The following table contains the maximum atomic spin moments of 16 crystals that contain chromium. These values were obtained by calculation with PW91, run in VASP. Prior to these calculations, PBEsol had been used to relax the crystal structures. The column of mean atomic mass followed from the formula alone and was not part of the calculated results.

```
crystal	max. spin moment of an atom (μB)	mean atomic mass (u)
CrCdSeS (R3m)	3.2	68.9
CrRh2O4 (spinel)	2.8	46.0
CrAuS2 (R-3m)	2.7	78.3
K4CrCuS4 (I222)	2.7	40.0
CrRhS2O2 (Cmmm)	2.2	41.8
TiCrO4 (Pmn2_1)	2.0	27.3
Ti2CrN3 (Immm)	1.9	31.6
Ti4CrN3 (P6_3/mmc)	1.9	35.7
Ti2CrN3 (C2/c)	1.8	31.6
HfCrCN (P3m1)	1.7	64.1
Ti2CrN3 (C2/m)	1.7	31.6
ZrHfCr2C2N2 (P3m1)	1.6	53.2
ZrCrCN (P3m1)	1.6	42.3
CrNi3 (Fm-3m)	1.2	57.0
CrNi3 (I4/mmm)	1.2	57.0
CrNi3 (P-6m2)	0.2	57.0
```

No clear relation between the mean atomic mass and the maximum atomic spin moment was apparent in this table.